### Volume per atom and density of states near the Fermi level of crystals of space group Cmmm

For each of 10 crystals of space group Cmmm, the volume per atom and density of states near the Fermi level were calculated with LDA in VASP and entered in the table below.

```
crystal,volume per atom (Å³),DOS within 0.2 eV of the Fermi level (states/eV per atom)
Hf2W,18.419,1.26
NbMo,16.125,0.59
ZrTiSi2,15.552,0.52
TaWMo4,15.457,0.48
W3Mo,15.421,0.51
AlMo,14.702,0.55
Al4Ni3Pt,12.105,0.37
VIrO4,9.962,0.51
NbSiO4,9.468,0.20
VCoO4,8.753,0.49
```

On the whole, the volume per atom is larger where the density of states near the Fermi level is higher. An exception is VIrO4: its density of states near the Fermi level is higher than that of TaWMo4 (0.51 states/eV per atom against 0.48 states/eV per atom), yet its volume per atom is smaller (9.962 Å³ against 15.457 Å³). Another exception is found for VCoO4 and Al4Ni3Pt. The density of states near the Fermi level of VCoO4 (0.49 states/eV per atom) is higher than that of Al4Ni3Pt (0.37 states/eV per atom), whereas the volume per atom of VCoO4, at 8.753 Å³, is smaller than the 12.105 Å³ obtained for Al4Ni3Pt.